For 10 point defects in crystals that contain phosphorus, the maximum shift of a host atom and outward shift of the neighbours were computed with PET-OMAD-S, using UPET 0.3.1. The results are given in the table.

```
crystal,crystal structure,defect,max. shift of a host atom (Å),mean outward shift of neighbours (Å)
AlGaInP3,P3m1,"Ga-on-Al antisite, cell of 24 atoms",0.0,-0.004
TaWMoP3,P3m1,"Mo-on-W antisite, cell of 24 atoms",0.0,-0.001
LaRu2P2,I4/mmm,"P vacancy, cell of 24 atoms",0.0,0.023
Sr2Lu2P2C,P-6m2,"C vacancy, −0.75% biaxial strain in the (0001) plane, cell of 27 atoms",0.1,0.092
Ni2P,P-62m,"Ni vacancy (4-fold site), cell of 26 atoms",0.1,-0.102
In3SbAsP,Pm,"P-on-In antisite (site 1 of 6), cell of 24 atoms",0.2,-0.109
SrZrNi4P4,C2/m,"P vacancy (site 1 of 2), cell of 29 atoms",0.3,0.091
AlBP2,P3m1,"P vacancy (site 5 of 6), cell of 47 atoms",0.3,0.333
In2AsP,R3m,"P vacancy, cell of 27 atoms",0.6,-0.212
Au2PbP2,Cmcm,"P vacancy, cell of 29 atoms",1.6,-0.015
```

Sorting the table by maximum shift of a host atom does not bring the outward shift of the neighbours into any recognizable order. Averaged over the 3 crystals that contain indium, the outward shift of the neighbours is −0.108 Å. For the remaining crystals the mean is 0.060 Å.